### Calculated shear modulus and mean nearest-neighbour distance for crystals of four elements

Here we compare shear modulus and mean nearest-neighbour distance for 15 crystals of four elements. The values come from calculations with Stillinger-Weber, run in LAMMPS.

| crystal | structure | shear modulus (GPa) | mean nearest-neighbour distance (Å) |
|---|---|---|---|
| Cd2Hg2TeSe3 | P3m1 | 22.3 | 2.65 |
| Zn3CdSeS3 | R3m | 37.0 | 2.40 |
| Zn3Hg3Se2S4 | P1 | 28.7 | 2.42 |
| Zn6CdHgSe8 | Cm | 27.3 | 2.47 |
| Zn4Hg4Se3S5 | Cm | 25.7 | 2.42 |
| Zn7HgSe2S6 | Cm | 31.3 | 2.38 |
| Zn5HgTe4Se2 | P3m1 | 23.9 | 2.56 |
| Zn3CdTe2Se2 | Fmm2 | 28.7 | 2.54 |
| Hg4TeSeS2 | Pmm2 | 19.0 | 2.59 |
| Zn4Te2SeS | C2 | 32.9 | 2.47 |
| Zn12Te10SeS | P1 | 24.6 | 2.55 |
| Zn4TeSe2S | I-4 | 33.3 | 2.44 |
| Zn2CdHgTe4 | R3m | 18.8 | 2.69 |
| Zn3Cd2Se2S3 | Cm | 35.5 | 2.41 |
| Zn4Te2SeS | Cm | 33.0 | 2.47 |

There is a tendency here. Crystals with a higher shear modulus mostly show a smaller mean nearest-neighbour distance. Zn4Te2SeS (C2) goes against this. Its shear modulus is higher than that of Zn4Hg4Se3S5, 32.9 GPa against 25.7 GPa. Yet its mean nearest-neighbour distance is larger: 2.47 Å against 2.42 Å. Of the crystals listed, 8 contain mercury. On average their shear modulus is 24.6 GPa, against 32.1 GPa for the rest.

Keep in mind one limit. These calculations cannot tell whether every crystal here can be made. Some of them exist only on paper.